### Results for crystals that contain zirconium: densities

The values below were calculated, not measured. They cover densities for 13 crystals that contain zirconium and were obtained with PBEsol in VASP. Mean atomic masses were taken from the formulas and were not a result of the calculations.

| crystal | structure | density (g/cm³) | mean atomic mass (u) |
|---|---|---|---|
| K2ZrSb2S6 | P-3 | 3.5 | 55 |
| Mg2ZrTiO6 | R3 | 4.4 | 28 |
| ZrSi2N4 | Cc | 4.5 | 29 |
| K2ZrMoO6 | P4/mmm | 4.6 | 36 |
| KYZr2O6 | Amm2 | 4.8 | 41 |
| ZrSiGe2O6 | P4/mmm | 5.1 | 36 |
| ZrVSi2 | Pmc2_1 | 5.4 | 50 |
| Sr2ZrRuO6 | I4/m | 6.0 | 46 |
| SrZrGa2O6 | R32 | 6.2 | 41 |
| ZrMnIn2Te4 | I-42m | 6.2 | 111 |
| Zr4As5P3 | Pm | 6.5 | 69 |
| ZrNbSiGe | Pmmm | 7.0 | 71 |
| ZrInN2 | P4/mmm | 7.8 | 59 |

Where the density was higher, the mean atomic mass was mostly higher too. ZrSiGe2O6 and K2ZrSb2S6 did not fit the tendency. ZrSiGe2O6 had the higher density, 5.1 g/cm³ against 3.5 g/cm³, and still the lower mean atomic mass, 36 u against 55 u. Volume per atom explains why K2ZrSb2S6 was less dense than ZrSiGe2O6 even with heavier atoms. Each atom of K2ZrSb2S6 occupied 26.481 Å³, each atom of ZrSiGe2O6 only 11.637 Å³, and density is the mean atomic mass divided by the volume per atom. Of the crystals listed, ZrInN2 had the highest density, 7.8 g/cm³, and K2ZrSb2S6 the lowest density, 3.5 g/cm³.